# Films that contain silicon compared by density of states near the Fermi level and surface energy

Here we look at 9 films that contain silicon. For each one, the density of states near the Fermi level and surface energy were computed with r2SCAN, using GPAW, and the results are collected in the table.

```
crystal          crystal structure    film  DOS within 0.2 eV of the Fermi level (states/eV per atom)  surface energy (J/m²)
Pd6Si2Ge(10-10)              P-62m  11.3 Å                                                      0.253                    1.5
TaSi2C3(11-20)                P3m1   5.6 Å                                                      0.368                    0.5
Co2NiSi6(100)               I4/mmm   5.6 Å                                                      0.485                    1.8
CoNiSi2(010)                Pmn2_1  15.5 Å                                                      0.497                    2.8
TiIrSi2(001)                P2_1/m  12.0 Å                                                      0.503                    1.9
VWSi4(110)                    C2/m   8.8 Å                                                      0.528                    2.3
NiPdSi2(010)                Pmn2_1   5.4 Å                                                      0.645                    1.8
TiPdSi2(010)                P2_1/m   3.5 Å                                                      0.692                    1.4
TiSi(100)                     Cmmm   3.6 Å                                                      0.944                    1.6
```

It is worth checking whether surface energy and density of states near the Fermi level are related. In this table they show no clear connection. The highest density of states near the Fermi level belongs to TiSi(100) (0.944 states/eV per atom), the lowest to Pd6Si2Ge(10-10) (0.253 states/eV per atom). The 3 crystals that contain titanium have a mean density of states near the Fermi level of 0.713 states/eV per atom. For the others the mean is 0.463 states/eV per atom.